Crystals of four elements: bulk modulus and effective hole mass

Below are PBE results for 16 crystals of four elements. The calculations were run in VASP 6.6.1 and give the bulk modulus and effective hole mass of each crystal.

| crystal | bulk modulus (GPa) | hole mass (mₑ) |
|---|---|---|
| Ba2LaSbO6 (R-3) | 118.9 | 7.355 |
| LiPbBO4 (I-4) | 71.8 | 2.761 |
| Cs3KAg2Bi2 (Pm) | 12.4 | 2.740 |
| ScNbSi2O8 (I-4m2) | 207.3 | 2.613 |
| ZrHfGe2O8 (I-4m2) | 194.4 | 2.432 |
| LiSn2SbO6 (R3) | 85.6 | 1.720 |
| ScInCdSe4 (P222) | 26.6 | 1.282 |
| Ba2ZrTiO6 (P4/mmm) | 153.3 | 1.270 |
| SrLi3AlTe4 (P-43m) | 30.2 | 0.829 |
| Na4Ag2SbAs (Amm2) | 26.4 | 0.411 |
| YSc2AlN4 (C2/m) | 184.8 | 0.400 |
| YSc2GaN4 (P4/mmm) | 173.5 | 0.341 |
| Mg3HgSeS3 (P3m1) | 51.1 | 0.337 |
| MgPbTeSe (R3m) | 45.5 | 0.271 |
| Al4SbAsP2 (Cm) | 68.3 | 0.254 |
| Mg2CdHgTe4 (Cm) | 34.4 | 0.233 |

Bulk modulus and effective hole mass show no clear relation in this table.